**Films that contain oxygen: calculated mean nearest-neighbour distance and surface energy**

Calculations with SevenNet-0 in SevenNet 0.13.0 were carried out for 14 films that contain oxygen, and the resulting mean nearest-neighbour distance and surface energy are collected below.

| crystal | crystal structure | film | mean nearest-neighbour distance (Å) | surface energy (J/m²) |
|---|---|---|---|---|
| SiGeN2O(010) | Cc | 11.4 Å | 1.69 | 1.76 |
| IrO2(001) | rutile | 8.0 Å | 1.93 | 1.65 |
| Y2O3(0001) | R-3c | 10.1 Å | 2.18 | 1.25 |
| TaAlO4(010) | Pbcn | 16.9 Å | 1.87 | 1.13 |
| MgTi2O5(001) | Cmcm | 15.0 Å | 1.87 | 1.03 |
| SiGeO4(010) | Cmmm | 9.2 Å | 1.82 | 1.02 |
| GeSnO4(100) | Cmmm | 9.7 Å | 1.93 | 1.02 |
| LiNbO3(11-20) | R3c | 7.7 Å | 1.90 | 0.95 |
| LiTaO3(11-20) | R3c | 5.2 Å | 1.88 | 0.94 |
| HfSiO4(010) | Cmmm | 6.5 Å | 1.83 | 0.93 |
| TiZnO3(11-20) | R-3 | 7.6 Å | 1.89 | 0.86 |
| Ba2LuCu3O6(101) | P4/mmm | 7.2 Å | 2.03 | 0.69 |
| TiNbO4(010) | Cmmm | 10.2 Å | 1.95 | 0.61 |
| BiVO4(110) | I4_1/amd | 5.2 Å | 1.83 | 0.40 |

Values of the surface energy range from 0.40 J/m² for BiVO4(110) to 1.76 J/m² for SiGeN2O(010). For the crystals listed, the surface energy shows no clear dependence on the mean nearest-neighbour distance. Although the mean nearest-neighbour distance is almost equal for SiGeO4(010) and BiVO4(110) (1.82 Å against 1.83 Å), the surface energy differs clearly, at 1.02 J/m² and 0.40 J/m².